This table covers 10 films with (110) faces that contain oxygen. For each crystal it gives minimum direct gap and electron affinity. The values come from PBEsol calculations run in GPAW.

<table>
<tr><th>crystal</th><th>crystal structure</th><th>film</th><th>minimum direct gap (eV)</th><th>electron affinity (eV)</th></tr>
<tr><td>Sr2InPO6(110)</td><td>Fm-3m</td><td>5.4 Å</td><td>1.99</td><td>2.751</td></tr>
<tr><td>Si3SeO5(110)</td><td>–</td><td>11 Å, Se at the surface</td><td>2.56</td><td>3.977</td></tr>
<tr><td>NaAgO(110)</td><td>half-Heusler</td><td>5.9 Å</td><td>0.40</td><td>3.384</td></tr>
<tr><td>Na2ZnGeO4(110)</td><td>C222_1</td><td>10.9 Å</td><td>2.68</td><td>2.817</td></tr>
<tr><td>Mg2ZnSnO4(110)</td><td>–</td><td>8 Å, Sn at the surface</td><td>2.54</td><td>2.814</td></tr>
<tr><td>ScTaO4(110)</td><td>I4_1md</td><td>4.8 Å</td><td>4.31</td><td>3.669</td></tr>
<tr><td>Mg3ZnO4(110)</td><td>P4/mmm</td><td>8.5 Å</td><td>2.83</td><td>2.415</td></tr>
<tr><td>YVO4(110)</td><td>I4_1/amd</td><td>5.0 Å</td><td>3.12</td><td>4.452</td></tr>
<tr><td>Mg3Zn2O5(110)</td><td>–</td><td>7 Å, Zn at the surface</td><td>1.03</td><td>4.785</td></tr>
<tr><td>Lu2Si2O7(110)</td><td>C2/m</td><td>5.3 Å</td><td>3.56</td><td>2.903</td></tr>
</table>

For ScTaO4(110), the minimum direct gap is 4.31 eV. No other crystal in the table reaches this value. At the other end, NaAgO(110) has the smallest minimum direct gap, 0.40 eV. Knowing the electron affinity of a crystal in this table says little about its minimum direct gap.